**Films that contain silicon: computed electron affinity and ionisation energy**

We look at 18 films that contain silicon in this table. The electron affinity and ionisation energy were calculated with LDA, using SIESTA. The crystal structures were relaxed beforehand with a different method, PBE.

```
crystal         crystal structure             film  electron affinity (eV)  ionisation energy (eV)
SnSiO4(100)               P-42_1m            9.1 Å                   5.933                    7.55
FeSiO3(001)                  C2/c            9.9 Å                   5.262                    5.30
SiO2(0001)                 P3_221            5.5 Å                   5.119                    8.60
Si2GeN4(010)               P2_1/m            6.0 Å                   4.870                    6.33
Si3GeC2(100)                   C2           15.2 Å                   4.864                    4.89
Si3N4(0001)                P6_3/m            7.3 Å                   4.222                    5.94
TaSiC2(11-20)                 R3m            6.4 Å                   4.222                    4.36
ScNbSi2(100)               Pmn2_1            3.7 Å                   4.027                    4.04
Si3Ge(010)                   Imm2  6.4 Å, H-capped                   3.935                    4.76
Si2N2O(010)                Cmc2_1           11.1 Å                   3.920                    6.86
ZrSiO4(001)                I4_1/a           10.6 Å                   3.787                    7.65
SiGe2Sn(11-20)                R3m  6.3 Å, H-capped                   3.646                    4.82
Sc2Si2O7(110)                C2/m           15.4 Å                   3.565                    7.37
Si3Sn(11-20)                 P3m1  6.1 Å, H-capped                   3.264                    5.19
SiGe5(100)                  I-4m2  4.0 Å, H-capped                   3.231                    5.03
MgSiN2(110)                 I-42d            4.9 Å                   3.180                    5.15
Si5Sn(11-20)                 P3m1  4.0 Å, H-capped                   3.167                    5.17
SiC(10-10)                 P6_3mc  5.4 Å, H-capped                   2.141                    5.24
```

The electron affinity spans a range from 2.141 eV for SiC(10-10) to 5.933 eV for SnSiO4(100). Sort the crystals by the electron affinity, and the ionisation energy shows no clear pattern.

The 6 crystals that contain oxygen have a mean electron affinity of 4.598 eV. For the others the mean is 3.731 eV. Compare Si3Ge(010) with Si2N2O(010). The electron affinity is almost equal (3.935 eV and 3.920 eV). The ionisation energy is not: 4.76 eV for Si3Ge(010), 6.86 eV for Si2N2O(010).